**Calculated maximum gap near the Fermi level and defect formation energy for point defects in crystals that contain scandium**

Calculated here with PBE in VASP: maximum gap near the Fermi level and defect formation energy of 15 point defects in crystals that contain scandium, one row per crystal.

```
crystal,crystal structure,defect,max. gap near the Fermi level (eV),defect formation energy (eV)
ScAl2InO6,R3,"In vacancy, cell of 39 atoms",3.19,7.5
LuScTa2O8,C2,"Ta vacancy (site 2 of 2), cell of 23 atoms",3.16,16.5
ScAl3Ga2N6,C2/m,"Sc-on-Ga antisite, cell of 36 atoms",2.42,-3.6
Ba2ScTaO6,P4/mmm,"Sc-on-Ba antisite, cell of 30 atoms",2.24,0.5
ScIn3O6,R3,"Sc-on-In antisite (site 2 of 3), cell of 30 atoms",2.22,-4.9
ScAlN2,R-3m,"Al-on-Sc antisite, cell of 28 atoms",1.10,1.5
ScInCu2O4,P-3m1,"Sc-on-In antisite, −1% biaxial strain in the (0001) plane, cell of 32 atoms",1.02,-4.8
ScAlSb2,R3m,"Sc-on-Al antisite, cell of 28 atoms",0.97,-0.6
Sc4Se3S3,–,"Se vacancy (6-fold site), sheet, cell of 19 atoms",0.85,3.7
YSc2InN4,I-4m2,"In vacancy, cell of 31 atoms",0.62,4.0
YScGaN3,P3m1,"Y-on-Ga antisite, cell of 24 atoms",0.50,-2.5
Sc3AlN4,C2/m,"Al-on-Sc antisite (site 1 of 2), cell of 32 atoms",0.49,1.7
Y2ScInN4,I4/mmm,"Y interstitial, cell of 33 atoms",0.38,7.1
Y2Sc3N5,I4/mmm,"N vacancy (next to 6 Sc), cell of 49 atoms",0.26,3.0
ScN,rock salt,"Sc vacancy, cell of 53 atoms",0.23,9.0
```

Plotted against each other, maximum gap near the Fermi level and defect formation energy scatter without a clear trend in this set. At the top of the range sits the Ta vacancy in LuScTa2O8, with a defect formation energy of 16.5 eV. The Sc-on-In antisite in ScIn3O6 is at the bottom with -4.9 eV.

Neutral defects throughout, and the energies assume atoms are exchanged with the pure elements.